Calculated mean nearest-neighbour distance and electron affinity for 11 films that contain strontium (r2SCAN, VASP).

```
crystal         crystal structure                     film  mean nearest-neighbour distance (Å)  electron affinity (eV)
SrMgSe2(110)               P4/mmm                    5.9 Å                                 2.77                     2.9
SrZn2N2(11-20)              P-3m1                    3.6 Å                                 2.05                     2.5
Sr2TiSnO6(100)             P4/mbm                   11.3 Å                                 2.04                     3.6
SrWO4(001)                 I4_1/a                    5.9 Å                                 1.91                     2.5
BaSrTe2(001)                    –  13 Å, Ba at the surface                                 3.35                     2.2
SrSnTe2(001)                    –  13 Å, Sn at the surface                                 3.11                     4.0
SrS(110)                rock salt                   16.9 Å                                 2.96                     1.8
Sr2HfSnO6(100)               I4/m                    8.5 Å                                 2.11                     3.2
SrAgAs(11-20)            P6_3/mmc                    8.9 Å                                 2.75                     3.2
Sr4MgZnN4(100)               Cmmm                    8.1 Å                                 2.16                     2.7
SrCl2(110)               fluorite                    7.3 Å                                 2.96                     1.2
```

Of all entries, BaSrTe2(001) shows the largest mean nearest-neighbour distance (3.35 Å) and SrWO4(001) the smallest (1.91 Å). In this table the mean nearest-neighbour distance and the electron affinity show no clear relation.